Films with (001) faces that contain oxygen: band gap, mean nearest-neighbour distance and ionisation energy

The following 12 films with (001) faces that contain oxygen are listed with their band gap, mean nearest-neighbour distance and ionisation energy, as calculated in Quantum ESPRESSO with PBEsol.

```
crystal	crystal structure	film	band gap (eV)	mean nearest-neighbour distance (Å)	ionisation energy (eV)
SrWO4(001)	I4_1/a	8.9 Å	4.4	1.914	7.3
HfO2(001)	–	8 Å, O at the surface	4.3	1.987	7.3
ZrHfO4(001)	P2_1/c	10.7 Å	3.6	2.010	6.6
PbSO3(001)	Pnma	13.5 Å	3.5	1.735	6.1
ZrTiO4(001)	I4_1/a	10.4 Å	3.1	1.884	7.4
SrMgO2(001)	Pnma	10.8 Å	2.9	2.089	5.6
Ta2O5(001)	C2/c	13.4 Å	2.7	1.880	8.4
TiO2(001)	I4_1/amd	4.8 Å	1.8	1.915	6.2
LiGaO2(001)	I4_1/amd	8.5 Å	1.5	1.974	5.6
Hf3Se2O4(001)	–	8 Å, Se at the surface	0.9	2.155	5.8
YCrO3(001)	Pnma	7.8 Å	0.3	1.987	3.8
Sr2PdO3(001)	Immm	12.7 Å	0.3	2.168	2.9
```

The ionisation energy of Ta2O5(001), 8.4 eV, is the highest in the table. That of Sr2PdO3(001), 2.9 eV, is the lowest. In most cases, the larger the band gap, the higher the ionisation energy. Compare ZrHfO4(001) and Ta2O5(001): band gap 3.6 eV against 2.7 eV, ionisation energy 6.6 eV against 8.4 eV. Here the larger band gap comes with an ionisation energy that is lower.